For 6 crystals that contain zinc, the effective electron mass and band gap were calculated with optB88-vdW using VASP 6.6.1. The values are given below. Prior to these calculations, the geometries were relaxed using another method, PBE. The column with the mean atomic mass is derived from the formula, not from the calculated results.

```
crystal            mean atomic mass (u)  electron mass (mₑ)  band gap (eV)
ZnSiO3 (Pmn2_1)                      28               0.424          2.621
Li2ZnSnS4 (I-4)                      41               0.364          2.081
Li2ZnSnS4 (I-42m)                    41               0.259          1.682
MgZn2Cd2S5 (R3m)                     54               0.156          1.333
Zn5CdSe3S3 (P3m1)                    64               0.111          1.029
MgZn2Cd2Te5 (R3m)                   102               0.069          0.664
```

The largest band gap in the table is found for ZnSiO3 (2.621 eV), and the smallest band gap for MgZn2Cd2Te5 (0.664 eV). No exception is found: the crystals stand in the same order whether band gap or effective electron mass is used for sorting. Averaged over the 3 crystals that contain cadmium, the band gap comes to 1.009 eV, while the other crystals give a mean of 2.128 eV.